Calculated density of states near the Fermi level and work function of films with (10-10) faces

This table holds 9 films with (10-10) faces. For each one it gives the density of states near the Fermi level and work function, as calculated with rev-vdW-DF2 in CP2K. The structures used here come from an earlier relaxation with PBEsol.

| crystal | crystal structure | film | DOS within 0.2 eV of the Fermi level (states/eV per atom) | work function (eV) |
|---|---|---|---|---|
| Ta2NbC3(10-10) | P-3m1 | 5.4 Å | 0.369 | 4.6 |
| LiAuSn2(10-10) | P-3m1 | 7.5 Å | 0.347 | 3.7 |
| Si2C(10-10) | P-3m1 | 11.1 Å | 0.214 | 4.9 |
| TiNb3Al2Ru6(10-10) | P-3m1 | 11.3 Å | 0.580 | 4.2 |
| ZnAu(10-10) | NiAs type | 13.6 Å | 0.280 | 4.3 |
| Tc(10-10) | hcp | 7.1 Å | 1.069 | 4.8 |
| Ta2C(10-10) | CdI2 type | 5.4 Å | 0.969 | 3.9 |
| GeSn(10-10) | P-3m1 | 7.4 Å, H-capped | 0.057 | 4.0 |
| Ti2CN(10-10) | R-3m | 5.2 Å | 0.647 | 4.2 |

The density of states near the Fermi level does not follow the work function in any clear way here. The work function is largest for Si2C(10-10) (4.9 eV) and smallest for LiAuSn2(10-10) (3.7 eV).